## Calculated values of density and volume per atom across crystals that contain aluminium

For 10 crystals that contain aluminium, we calculated the density and volume per atom with MACE-MPA-0+D3(BJ), using MACE 0.3.16, and the results are collected in the table below. Unlike the other columns, the mean atomic mass comes from the formula rather than from the calculations.

```
crystal            density (g/cm³)  volume per atom (Å³)  mean atomic mass (u)
AlIn3Bi4 (P3m1)              6.906                36.290                150.92
Al2Ga3As4P (R3m)             4.421                22.302                 59.38
AlSe (C2/m)                  3.426                25.673                 52.98
YbGdAl2O6 (P-3m1)            6.676                11.945                 48.03
BaAl2SnO6 (I-42m)            5.998                11.240                 40.60
Al2HgSiO6 (P-3m1)            5.696                11.038                 37.86
ScZnAlO4 (Imma)              4.416                10.815                 28.76
ScAl2GaO6 (R3)               4.573                 9.610                 26.46
Al2CO (P-6m2)                3.158                10.774                 20.49
AlB3PN3 (Pmm2)               2.523                10.894                 16.55
```

As a rule, though not without exceptions, a higher mean atomic mass goes along with a larger volume per atom in this set. An exception is ScAl2GaO6: its mean atomic mass is higher than that of AlB3PN3 (26.46 u against 16.55 u), yet its volume per atom is smaller (9.610 Å³ against 10.894 Å³).